Net spin moment per atom and band gap on the k-point mesh of crystals of space group C2/m that contain oxygen

For 14 crystals of space group C2/m that contain oxygen I calculated the net spin moment per atom and band gap on the k-point mesh with r2SCAN, running the calculations in VASP 6.6.1. The table lists the results. The geometries were relaxed with PBE+U in a separate step before I ran these calculations. A gap below 0.1 eV counts as zero.

| crystal | net moment per atom (μB) | gap on the k-point mesh (eV) |
|---|---|---|
| Fe2Co3O5 | 1.700 | 0.00 |
| V3AlCu3O8 | 0.072 | 0.00 |
| Rb4BaV5O15 | 0.040 | 0.00 |
| Li6Mn5SbO12 | 0.917 | 0.10 |
| RbFeCuO2 | 0.000 | 0.19 |
| K4V2NiO6 | 0.000 | 0.21 |
| MgFe3Ge2O8 | 0.000 | 0.22 |
| RbNa7Mn2O6 | 0.000 | 0.32 |
| Ca2V2CrO8 | 0.307 | 0.47 |
| FeWSn2O6 | 0.000 | 0.53 |
| Mn2Ge2O7 | 0.727 | 0.56 |
| K4Co2NiO6 | 0.000 | 0.63 |
| K2Co3PdO6 | 0.250 | 0.81 |
| K2Ta4Co2O13 | 0.286 | 1.59 |

The band gap on the k-point mesh and the net spin moment per atom do not follow each other in any clear way here.